## Computed linear thermal expansion coefficient at 300 K and heat capacity at 300 K for crystals that contain tin

The following table summarizes the linear thermal expansion coefficient at 300 K and heat capacity at 300 K calculated for 10 crystals that contain tin, where every calculation used PBEsol in VASP.

| crystal | linear thermal expansion at 300 K (×10⁻⁶/K) | isobaric heat capacity at 300 K (J/(K·mol of atoms)) |
|---|---|---|
| LiMgRhSn (F-43m) | 14.28 | 23.40 |
| Pd6SnPb (Fm-3m) | 12.56 | 24.99 |
| YCu2Sn (Heusler) | 17.01 | 25.15 |
| SiSn (P-6m2) | 3.96 | 22.39 |
| LaYSn6 (Fm-3m) | 17.90 | 25.77 |
| Si3SnO8 (Cmmm) | 4.87 | 15.79 |
| HfTiNi2Sn2 (P-4m2) | 8.26 | 23.59 |
| AuSn (NiAs type) | 14.04 | 25.36 |
| SiSn (P3m1) | 4.10 | 22.39 |
| Mg4Cu4Sn3Sb (P-43m) | 15.60 | 24.37 |

A larger linear thermal expansion coefficient at 300 K is mostly found in crystals whose heat capacity at 300 K is also higher. For Pd6SnPb and LiMgRhSn the tendency does not hold. With 24.99 J/(K·mol of atoms), the heat capacity at 300 K of Pd6SnPb is higher than the 23.40 J/(K·mol of atoms) of LiMgRhSn, yet its linear thermal expansion coefficient at 300 K, 12.56 ×10⁻⁶/K, is smaller than 14.28 ×10⁻⁶/K. A mean linear thermal expansion coefficient at 300 K of 4.31 ×10⁻⁶/K is found for the 3 crystals that contain silicon, against 14.24 ×10⁻⁶/K for the remaining crystals. Although LiMgRhSn and HfTiNi2Sn2 have nearly the same heat capacity at 300 K (23.40 J/(K·mol of atoms) and 23.59 J/(K·mol of atoms)), their linear thermal expansion coefficients at 300 K differ clearly, at 14.28 ×10⁻⁶/K and 8.26 ×10⁻⁶/K.